**Surface energy and mean nearest-neighbour distance in a set of films that contain carbon**

Using UPET 0.3.1 with PET-MAD-S 1.6, we calculated the surface energy and mean nearest-neighbour distance for 9 films that contain carbon. The table shows what came out.

| crystal | crystal structure | film | surface energy (J/m²) | mean nearest-neighbour distance (Å) |
|---|---|---|---|---|
| Si7C(11-20) | P3m1 | 9.1 Å | 0.96 | 2.15 |
| TiTaAlC(11-20) | R3m | 6.1 Å | 2.81 | 2.23 |
| ZrTaCN(110) | P4/mmm | 9.0 Å | 1.37 | 2.17 |
| TiVCN(110) | P4/mmm | 4.1 Å | 1.54 | 2.01 |
| Zr2CN(10-10) | R-3m | 4.7 Å | 3.28 | 2.11 |
| TaNbC(11-20) | P3m1 | 7.8 Å | 3.58 | 2.12 |
| Nb3CN2(001) | Immm | 18.8 Å | 1.99 | 2.16 |
| ScNbC2(11-20) | R-3m | 6.4 Å | 2.94 | 2.09 |
| Rb4AuIrC4(11-20) | P-3m1 | 11.0 Å | 0.32 | 2.09 |

The highest surface energy belongs to TaNbC(11-20) (3.58 J/m²). The lowest surface energy belongs to Rb4AuIrC4(11-20) (0.32 J/m²). We see no clear link between the mean nearest-neighbour distance and the surface energy among these crystals. The 3 crystals that contain niobium have a mean surface energy of 2.84 J/m², the others one of 1.71 J/m².